Formation energy, mean nearest-neighbour distance, net spin moment per atom and degree of spin polarisation near the Fermi level across a set of crystals of space group P4/mmm that contain iron

Using PBEsol calculations run in VASP, the formation energy, mean nearest-neighbour distance, net spin moment per atom and degree of spin polarisation near the Fermi level were determined for 14 crystals of space group P4/mmm that contain iron. The results are shown below.

```
crystal      formation energy (eV/atom)  mean nearest-neighbour distance (Å)  net moment per atom (μB)  degree of spin polarisation (%)
La2TiFeO6                       -2.9509                                 2.06                      0.14                               60
Nd2FeRhO6                       -2.1219                                 2.06                      0.98                               66
NbFePb2O6                       -1.7842                                 2.11                      0.33                               49
ScFe2BiO6                       -1.5564                                 2.02                      0.51                               73
Ta2MnFe                         -0.2271                                 2.62                      0.18                               58
AlFe2Rh                         -0.1557                                 2.55                      1.11                               40
FeNi6Sb                         -0.1160                                 2.48                      0.65                               49
Nb2MnFe                         -0.1153                                 2.62                      0.18                               48
FeCo2Pt3                        -0.1147                                 2.63                      1.26                               60
Fe2Co5Ni2Si                     -0.0978                                 2.38                      1.20                               55
Fe5Co2NiPt2                     -0.0646                                 2.48                      1.82                               55
Fe5Ni4Pt                        -0.0508                                 2.49                      1.60                               46
FeNi3                           -0.0257                                 2.46                      1.08                               67
MnFe5Co2Pt2                     -0.0250                                 2.45                      1.70                               24
```

Among all entries, the highest formation energy is found for MnFe5Co2Pt2 and the lowest formation energy for La2TiFeO6, with values of -0.0250 eV/atom and -2.9509 eV/atom respectively. In these crystals, a larger net spin moment per atom generally goes along with a higher formation energy. Comparing Nd2FeRhO6 with Nb2MnFe shows a departure from the tendency: Nd2FeRhO6 has the larger net spin moment per atom (0.98 μB versus 0.18 μB) but the lower formation energy (-2.1219 eV/atom versus -0.1153 eV/atom). Separating the table into the 4 crystals that contain oxygen and the rest gives mean values of the formation energy of -2.1033 eV/atom and -0.0993 eV/atom respectively. It should be kept in mind that such calculations say nothing about whether each of these crystals can be made. Some are known only on paper.